Below are 6 films that contain oxygen. For each one, the table gives mean nearest-neighbour distance, ionisation energy and surface energy. The values come from PBE calculations in CP2K 2026.2.

| crystal | crystal structure | film | mean nearest-neighbour distance (Å) | ionisation energy (eV) | surface energy (J/m²) |
|---|---|---|---|---|---|
| SiGeO4(100) | P-42_1m | 6.5 Å | 1.78 | 8.6 | 0.884 |
| Al2O3(0001) | R-3c | 6.5 Å | 1.79 | 7.0 | 1.491 |
| TiO2(110) | I4_1/amd | 12.0 Å | 1.88 | 6.7 | 1.086 |
| HfO2(100) | P4_2/nmc | 12.4 Å | 2.04 | 5.6 | 1.474 |
| LaLuO3(11-20) | P3m1 | 3.8 Å | 2.16 | 4.5 | 0.885 |
| CeO2(111) | fluorite | 6.2 Å | 2.34 | 6.2 | 0.693 |

Crystals with a larger mean nearest-neighbour distance mostly have a lower ionisation energy. CeO2(111) and HfO2(100) are one exception. The mean nearest-neighbour distance of CeO2(111) is larger (2.34 Å against 2.04 Å). But its ionisation energy is higher (6.2 eV against 5.6 eV). The ionisation energy ranges from 4.5 eV for LaLuO3(11-20) to 8.6 eV for SiGeO4(100).